## Computed Poisson's ratio, shear modulus and elastic constant C11 of selected crystals of space group P-4m2 that contain tin

Table contents: Poisson's ratio, shear modulus and elastic constant C11 of 17 crystals of space group P-4m2 that contain tin, from PBEsol calculations performed with VASP.

```
crystal,Poisson's ratio,shear modulus (GPa),C11 (GPa)
GeSnPb2,0.315,16.01,62.36
GeSn2Pb,0.302,19.14,69.35
SiSn2Pb,0.300,20.59,74.44
SiGeSn6,0.273,25.73,85.41
SiSn3,0.269,27.06,88.37
CdSnP2,0.304,29.19,109.20
SiGeSn2,0.248,34.10,107.05
Ge3Sn,0.241,36.78,112.44
LiAgSnN2,0.312,40.91,187.36
Si5Sn3,0.248,41.17,127.87
ZrHfSn2O8,0.387,42.42,314.03
Si3Sn,0.245,46.47,144.60
Si7Ge8Sn,0.221,52.76,156.25
TiSnC2,0.341,53.07,266.81
Si7Sn,0.238,53.50,164.02
Si11Sn,0.236,55.97,171.32
ZrTiPd2Sn2,0.312,57.00,214.53
```

- The data show a general trend of shear modulus rising with elastic constant C11.
- Compared with Si7Sn, ZrHfSn2O8 has a higher elastic constant C11 (314.03 GPa against 164.02 GPa), while its shear modulus is lower (42.42 GPa against 53.50 GPa).
- The tendency is also broken by LiAgSnN2 relative to Si3Sn: elastic constant C11 of 187.36 GPa against 144.60 GPa, but shear modulus of 40.91 GPa against 46.47 GPa, so the shear modulus of LiAgSnN2 is lower despite its higher elastic constant C11.
- The shear modulus of ZrTiPd2Sn2, 57.00 GPa, is the maximum of the set. The minimum, 16.01 GPa, belongs to GeSnPb2.
- Averaged over the 3 crystals that contain lead, the shear modulus is 18.58 GPa. The other crystals average 42.58 GPa.